This entry collects effective hole mass, minimum optical phonon frequency, elastic constant C12 and lattice parameter c of 13 crystals with the wurtzite structure, each obtained with PBEsol in GPAW.

| crystal | hole mass (mₑ) | min. optical phonon at Γ (cm⁻¹) | C12 (GPa) | c (Å) |
|---|---|---|---|---|
| GaAs | 0.1 | 52.91 | 47 | 6.607 |
| GaP | 0.2 | 72.23 | 58 | 6.370 |
| AlAs | 0.3 | 66.81 | 51 | 6.591 |
| BAs | 0.3 | 130.47 | 59 | 5.562 |
| CdS | 0.3 | 41.82 | 53 | 6.703 |
| BeTe | 0.3 | 65.34 | 36 | 6.525 |
| BP | 0.4 | 209.48 | 64 | 5.278 |
| AlP | 0.4 | 98.70 | 61 | 6.345 |
| MgTe | 0.4 | 36.26 | 31 | 7.408 |
| MgS | 0.7 | 84.87 | 50 | 6.418 |
| BN | 0.7 | 468.89 | 142 | 4.202 |
| AgCl | 0.7 | 14.36 | 42 | 6.664 |
| CuCl | 0.8 | 35.32 | 54 | 6.209 |

The elastic constants C12 span 31 GPa (MgTe) to 142 GPa (BN). A larger lattice parameter c generally goes with a lower elastic constant C12 across these crystals. The tendency does not hold for CdS and BeTe. With a larger lattice parameter c (6.703 Å against 6.525 Å), CdS still has a higher elastic constant C12 (53 GPa against 36 GPa).